The table covers 10 crystals of three elements. Its columns give the band gaps, as calculated with r2SCAN in GPAW 26.7.0. The geometries come from an earlier relaxation with PBEsol. The mean atomic mass depends only on the formula. The calculations do not affect it.

```
crystal,mean atomic mass (u),band gap (eV)
AlNO4 (I-4),17.50,6.7
Mg2SeS (P4/mmm),39.91,2.9
HfSiC2 (R3m),57.65,1.6
Ga2CoNi (P4/mmm),64.27,0.0
ZnGeAs2 (I-42d),71.96,0.6
SnPbO3 (P4mm),74.78,2.0
InCo2Ge (Heusler),76.33,0.0
In4Cu7Pd (P-3m1),84.21,0.0
HfGaPd2 (Heusler),115.26,0.0
TaNbW2 (P4mm),160.38,0.0
```

Crystals with a larger band gap mostly have a lower mean atomic mass. The tendency does not hold for SnPbO3 and Ga2CoNi. The band gap of SnPbO3 is larger: 2.0 eV against 0.0 eV. But its mean atomic mass is higher: 74.78 u against 64.27 u.